Calculated energy above the bulk, minimum direct gap, mean nearest-neighbour distance and layer spacing of sheets that contain platinum

Calculations with PBE+D3(BJ) in VASP gave the energy above the bulk, minimum direct gap, mean nearest-neighbour distance and layer spacing shown here. The set covers 17 sheets that contain platinum.

\begin{tabular}{lrrrrr}
\hline
crystal & form & energy above the bulk (J/m²) & minimum direct gap (eV) & mean nearest-neighbour distance (Å) & layer spacing (Å) \\
\hline
PtO2 & 2 layers & 0.475 & 2.0 & 2.0458 & 4.29 \\
NiPtO4 & 2 layers & 0.401 & 0.5 & 1.9270 & 4.40 \\
PdPtS4 & 2 layers & 0.661 & 0.7 & 2.3831 & 4.70 \\
PtS2 & 5 layers & 0.613 & 0.9 & 2.3905 & 4.71 \\
Pt4SeS7 & 3 layers & 0.628 & 0.8 & 2.3989 & 4.78 \\
Pt3Se5S & 2 layers & 0.673 & 0.4 & 2.4778 & 4.97 \\
Pt3SnS8 & 2 layers & 0.507 & 1.3 & 2.4095 & 5.07 \\
HfPt3Se5S3 & 2 layers & 0.509 & 0.7 & 2.4663 & 5.37 \\
Pt2SnSe5S & 2 layers & 0.525 & 0.9 & 2.5053 & 5.39 \\
PtSnSeS3 & 2 layers & 0.452 & 1.1 & 2.4456 & 5.41 \\
PtSnSe3S & 2 layers & 0.510 & 1.0 & 2.5046 & 5.43 \\
TiPt2Se4S2 & 2 layers & 0.573 & 0.5 & 2.4396 & 5.53 \\
HfPtS4 & 3 layers & 0.345 & 1.1 & 2.4314 & 5.61 \\
ZrPtSe2S2 & 4 layers & 0.524 & 0.4 & 2.4794 & 5.70 \\
PtSn2Se5S & 2 layers & 0.380 & 1.1 & 2.5141 & 5.83 \\
HfPtSe2S2 & 2 layers & 0.508 & 0.6 & 2.4760 & 5.85 \\
HfPtSe3S & 4 layers & 0.512 & 0.9 & 2.5110 & 5.90 \\
\hline
\end{tabular}

Top of the range in layer spacing: HfPtSe3S, 5.90 Å. Bottom: PtO2, 4.29 Å. A larger mean nearest-neighbour distance usually goes with a larger layer spacing in this table. The trend fails for Pt3Se5S against HfPtS4. Mean nearest-neighbour distance: 2.4778 Å and 2.4314 Å. Layer spacing: 4.97 Å and 5.61 Å. The layer spacing of Pt3Se5S is smaller despite the larger mean nearest-neighbour distance. Group 1: the 11 crystals that contain selenium, mean layer spacing 5.47 Å. Group 2: all others, mean layer spacing 4.80 Å.